Crystals of space group Pm-3m: lattice parameter a, transverse speed of sound and minimum optical phonon frequency

Here you will find 18 crystals of space group Pm-3m, each with its lattice parameter a, transverse speed of sound and minimum optical phonon frequency. None of these values are measured. They come from HSE06 calculations run in the unnamed code.

| crystal | a (Å) | transverse speed of sound (km/s) | min. optical phonon at Γ (cm⁻¹) |
|---|---|---|---|
| Al3InSe4 | 5.557 | 2.416 | 58.63 |
| Ba3GaO | 5.440 | 1.725 | 31.48 |
| La3YO | 5.196 | 2.120 | 95.19 |
| La3InO | 5.077 | 2.477 | 86.71 |
| La3GaO | 5.003 | 2.519 | 76.16 |
| Y3MgO | 4.833 | 3.407 | 131.71 |
| Y3CdN | 4.824 | 3.420 | 102.25 |
| Y3ZnN | 4.773 | 3.542 | 96.05 |
| Y3InO | 4.766 | 2.835 | 113.59 |
| Lu3MgO | 4.722 | 2.456 | 101.08 |
| Y3AlO | 4.713 | 3.297 | 155.46 |
| Y3GaO | 4.685 | 2.999 | 105.22 |
| Zr3HfCN3 | 4.583 | 4.651 | 170.49 |
| MgSc3O | 4.476 | 4.656 | 214.83 |
| HfNb3CN3 | 4.435 | 4.205 | 135.09 |
| Sc3CuO | 4.338 | 4.317 | 116.68 |
| HfTi3CN3 | 4.324 | 5.068 | 206.90 |
| TaV3C4 | 4.219 | 5.482 | 205.45 |

As a rule, the minimum optical phonon frequency is higher where the transverse speed of sound is higher. This is a tendency, not a strict law. Y3ZnN and Y3InO are an example where the tendency fails: the transverse speed of sound of Y3ZnN is higher (3.542 km/s against 2.835 km/s), and still its minimum optical phonon frequency, 96.05 cm⁻¹, is lower than the 113.59 cm⁻¹ found for Y3InO. The same happens for Sc3CuO and Y3AlO. Although Sc3CuO has a higher transverse speed of sound (4.317 km/s, against 3.297 km/s for Y3AlO), its minimum optical phonon frequency is lower, at 116.68 cm⁻¹ compared with 155.46 cm⁻¹. The highest transverse speed of sound here is that of TaV3C4, 5.482 km/s, and the lowest is that of Ba3GaO, 1.725 km/s.